**Table of films with (11-20) faces with surface energy and mean nearest-neighbour distance**

The table holds 17 films with (11-20) faces. It lists their surface energy and mean nearest-neighbour distance. UPET 0.3.1 was used to compute these with PET-OMAD-S.

| crystal | crystal structure | film | surface energy (J/m²) | mean nearest-neighbour distance (Å) |
|---|---|---|---|---|
| InBi(11-20) | NiAs type | 4.3 Å | 0.234 | 3.074 |
| RbLaCl4(11-20) | R-3m | 10.2 Å | 0.080 | 2.864 |
| InSb(11-20) | wurtzite | 6.9 Å | 0.392 | 2.805 |
| Sn3TeSe2(11-20) | P-3m1 | 4.4 Å | 0.241 | 2.777 |
| KNaGe7(11-20) | P3m1 | 9.4 Å | 0.508 | 2.683 |
| AuPt(11-20) | WC type | 9.7 Å | 1.567 | 2.674 |
| In5Sb2P3(11-20) | R3m | 8.7 Å | 0.473 | 2.616 |
| CuAg(11-20) | R-3m | 8.3 Å | 1.346 | 2.567 |
| Cd3SeS2(11-20) | P-3m1 | 7.7 Å | 0.600 | 2.563 |
| Cd2TeS(11-20) | P3m1 | 6.5 Å | 0.247 | 2.551 |
| Ga3Sb2As(11-20) | P3m1 | 6.4 Å | 0.525 | 2.543 |
| Al3Ir(11-20) | P6_3/mmc | 10.7 Å | 1.346 | 2.487 |
| ScInN2(11-20) | R-3m | 8.1 Å | 2.171 | 2.166 |
| Ti2PN(11-20) | R-3m | 6.4 Å | 1.867 | 2.141 |
| VNiF(11-20) | R3m | 3.9 Å | 1.472 | 2.084 |
| Si3C(11-20) | R3m | 9.9 Å | 0.898 | 1.998 |
| Al2O3(11-20) | R3m | 6.0 Å | 1.239 | 1.782 |

The highest surface energy belongs to ScInN2(11-20), with 2.171 J/m². The lowest belongs to RbLaCl4(11-20), with 0.080 J/m². The mean nearest-neighbour distance mostly falls as the surface energy grows. A few crystals may break this pattern.

AuPt(11-20) and Ga3Sb2As(11-20) go against this tendency. AuPt(11-20) has the higher surface energy, 1.567 J/m² against 0.525 J/m². Yet its mean nearest-neighbour distance is larger, 2.674 Å against 2.543 Å. Compare also ScInN2(11-20) with Al2O3(11-20). The surface energy is higher for ScInN2(11-20), at 2.171 J/m² against 1.239 J/m². The mean nearest-neighbour distance does not follow. For ScInN2(11-20) it is 2.166 Å, and for Al2O3(11-20) it is 1.782 Å, so it is larger for ScInN2(11-20).